Calculated values of the mean nearest-neighbour distance and work function are given below for 10 films that contain vanadium. They were obtained with LDA, using Quantum ESPRESSO 7.5.

```
crystal         crystal structure                    film  mean nearest-neighbour distance (Å)  work function (eV)
VReW(001)                       –  13 Å, V at the surface                                2.532                4.68
YVAs4(100)                 Pmn2_1                   3.5 Å                                2.504                4.54
VSi2(001)                    Fddd                  10.4 Å                                2.428                4.42
TiVCo2Si2(010)             P2_1/m                   3.6 Å                                2.259                4.80
Ta2VC3(001)                  Immm                  18.3 Å                                2.120                4.36
Hf3V2C5(001)                    –  12 Å, V at the surface                                2.084                4.82
Sc2VN3(10-10)               P-3m1                   5.2 Å                                1.964                3.16
TiVCN(11-20)                  R3m                   5.8 Å                                1.937                4.23
V5S2O8(100)                     –  11 Å, S at the surface                                1.882                5.81
VO2(100)                        –  11 Å, O at the surface                                1.825                6.00
```

At one end of the range lies VReW(001), with a mean nearest-neighbour distance of 2.532 Å, and at the other end lies VO2(100), with a mean nearest-neighbour distance of 1.825 Å. Within this set of crystals, the mean nearest-neighbour distance shows no evident dependence on the work function.